**Point defects in crystals that contain sodium compared by outward shift of the neighbours and maximum shift of a host atom**

Here we compare 12 point defects in crystals that contain sodium by their outward shift of the neighbours and maximum shift of a host atom. All values come from calculations with PET-OMat-S in UPET.

| crystal | crystal structure | defect | mean outward shift of neighbours (Å) | max. shift of a host atom (Å) |
|---|---|---|---|---|
| NaS | P6_3/mmc | S vacancy, cell of 31 atoms | -0.245 | 0.245 |
| Na2LiGaAs2 | Cmce | As vacancy (site 2 of 2), cell of 23 atoms | -0.061 | 0.167 |
| Na6S2ClO8F | Fm-3m | Cl-on-S antisite, cell of 36 atoms | -0.027 | 0.137 |
| NaBi | P4/mmm | Bi vacancy, cell of 31 atoms | 0.001 | 0.056 |
| NaLi3H8N4 | I-4 | H vacancy (site 2 of 2), cell of 31 atoms | 0.035 | 0.956 |
| Na3Bi | P6_3/mmc | Bi vacancy, cell of 23 atoms | 0.071 | 0.492 |
| Na6CdCl8 | Fm-3m | Na vacancy, cell of 29 atoms | 0.093 | 0.141 |
| Na2CrO4 | Cmcm | Na vacancy (4-fold site), cell of 27 atoms | 0.104 | 0.164 |
| Na6WSnO8 | P2 | Na vacancy (site 2 of 6), cell of 31 atoms | 0.119 | 0.158 |
| Na2AlNiF7 | Imma | Ni vacancy, cell of 43 atoms | 0.124 | 0.325 |
| K3NaCr2O8 | P-3m1 | O vacancy (site 2 of 2), cell of 27 atoms | 0.211 | 0.211 |
| Na2TaNbO6 | R3 | Nb vacancy, cell of 39 atoms | 0.257 | 0.339 |

Of all entries, the H vacancy in NaLi3H8N4 has the largest maximum shift of a host atom, at 0.956 Å, and the Bi vacancy in NaBi the smallest maximum shift of a host atom, at 0.056 Å. In this table, the outward shift of the neighbours and the maximum shift of a host atom show no clear relation.